Summary of maximum gap near the Fermi level and maximum atomic spin moment for point defects in crystals that contain calcium

The following table gives maximum gap near the Fermi level and maximum atomic spin moment for 6 point defects in crystals that contain calcium. These are calculated values, obtained with VASP at the AM05 level. Relaxed structures from r2SCAN served as the starting point for these calculations.

```
crystal   crystal structure                        defect  max. gap near the Fermi level (eV)  max. spin moment of an atom (μB)
CaCO3                  R-3c    Cl-doped, cell of 40 atoms                                2.61                               0.3
CaTiGeO5               C2/c    Bi-doped, cell of 32 atoms                                1.31                               0.2
Ca2SiO4              I4/mmm    Sb-doped, cell of 35 atoms                                2.74                               0.3
CaF2               fluorite    Te-doped, cell of 24 atoms                                3.03                               1.0
Ca2Br3Cl                 Pm    Bi-doped, cell of 24 atoms                                2.16                               0.6
Ca3AsCl3              Pm-3m  Cl vacancy, cell of 27 atoms                                1.16                               0.1
```

Crystals whose maximum atomic spin moment is larger mostly show a larger maximum gap near the Fermi level as well. Bi-doped Ca2Br3Cl and Sb-doped Ca2SiO4 are an exception: the maximum atomic spin moment of Bi-doped Ca2Br3Cl is larger (0.6 μB against 0.3 μB), but its maximum gap near the Fermi level of 2.16 eV is smaller than that of Sb-doped Ca2SiO4 (2.74 eV). Te-doped CaF2 shows the largest maximum gap near the Fermi level in the table, at 3.03 eV, whilst the Cl vacancy in Ca3AsCl3 shows the smallest, at 1.16 eV.